# Minimum direct gap, mean nearest-neighbour distance, surface energy and electron affinity of films with (11-20) faces

The minimum direct gap, mean nearest-neighbour distance, surface energy and electron affinity of 16 films with (11-20) faces are given in the table. All of them were obtained from calculations with PBE in VASP.

```
crystal	crystal structure	film	minimum direct gap (eV)	mean nearest-neighbour distance (Å)	surface energy (J/m²)	electron affinity (eV)
Cs2O(11-20)	R-3m	4.2 Å	0.74	2.668	0.084	1.3
ZnTe(11-20)	wurtzite	4.4 Å	2.67	2.593	0.169	3.0
Pb2SeS(11-20)	R-3m	8.6 Å	1.35	2.792	0.243	3.4
NaS(11-20)	P6_3/mmc	4.5 Å	1.85	2.440	0.330	2.1
SnPbTeS(11-20)	R3m	6.6 Å	0.71	2.742	0.332	4.0
AlInBiSb(11-20)	R3m	9.2 Å	0.73	2.757	0.354	3.9
GaInAs2(11-20)	R3m	8.4 Å	0.92	2.524	0.436	4.0
InP(11-20)	wurtzite	8.4 Å	1.45	2.541	0.505	3.9
Al3B2As3P2(11-20)	R3m	3.7 Å	1.60	2.116	0.515	3.9
AlInP2(11-20)	R3m	4.1 Å	2.15	2.365	0.544	3.7
SrZn2As2(11-20)	P-3m1	6.4 Å	0.53	2.622	0.562	3.4
MgBeO2(11-20)	P3m1	7.6 Å	3.41	1.681	0.583	1.9
Al4GaSbAs4(11-20)	R3m	6.2 Å	0.22	2.493	0.643	4.9
LaAlO3(11-20)	R-3c	5.4 Å	3.65	1.957	1.046	2.1
ScGaO3(11-20)	R3c	5.2 Å	2.72	1.948	1.161	3.8
MgO(11-20)	P6_3/mmc	5.3 Å	2.95	1.992	1.164	2.4
```

Of the crystals in the table, LaAlO3(11-20) has the largest minimum direct gap (3.65 eV) and Al4GaSbAs4(11-20) the smallest minimum direct gap (0.22 eV). The mean nearest-neighbour distance and the minimum direct gap mostly move in opposite directions here, with a larger mean nearest-neighbour distance usually meaning a smaller minimum direct gap.

The tendency does not hold for Pb2SeS(11-20) and Al4GaSbAs4(11-20). Although Pb2SeS(11-20) has a larger mean nearest-neighbour distance (2.792 Å against 2.493 Å), its minimum direct gap (1.35 eV) is larger than that of Al4GaSbAs4(11-20) (0.22 eV). A further case is ZnTe(11-20) compared with Al3B2As3P2(11-20). Its mean nearest-neighbour distance is larger, 2.593 Å rather than 2.116 Å, while its minimum direct gap is larger, 2.67 eV rather than 1.60 eV. If you separate out the 5 crystals that contain oxygen, their mean minimum direct gap is 2.69 eV, compared with 1.29 eV for the rest.